# Worked example with crystals that contain oxygen and their volume per atom and density of states near the Fermi level

We calculated the volume per atom and density of states near the Fermi level for 7 crystals that contain oxygen and collected the results in the table below. The method was LDA, and the program was GPAW.

| crystal | structure | volume per atom (Å³) | DOS within 0.2 eV of the Fermi level (states/eV per atom) |
|---|---|---|---|
| Pb2SO | R-3m | 20.4 | 0.024 |
| ZnSnO2 | P-4m2 | 14.1 | 0.044 |
| AuO2 | I4_1/amd | 13.7 | 0.403 |
| MoO2 | P4_2/mnm | 10.5 | 0.297 |
| OsO2 | rutile | 10.1 | 0.466 |
| Cu2O3 | Pn-3m | 9.6 | 0.817 |
| VO2 | P4_2/mnm | 9.3 | 0.781 |

As a rule, a larger volume per atom went along with a lower density of states near the Fermi level in this table. The rule was a tendency, and it had exceptions. The trend did not hold for every pair. AuO2 had the larger volume per atom (13.7 Å³ against 10.5 Å³), yet its density of states near the Fermi level (0.403 states/eV per atom) was higher than that of MoO2 (0.297 states/eV per atom). Of all the crystals, Cu2O3 had the highest density of states near the Fermi level (0.817 states/eV per atom), while Pb2SO had the lowest (0.024 states/eV per atom).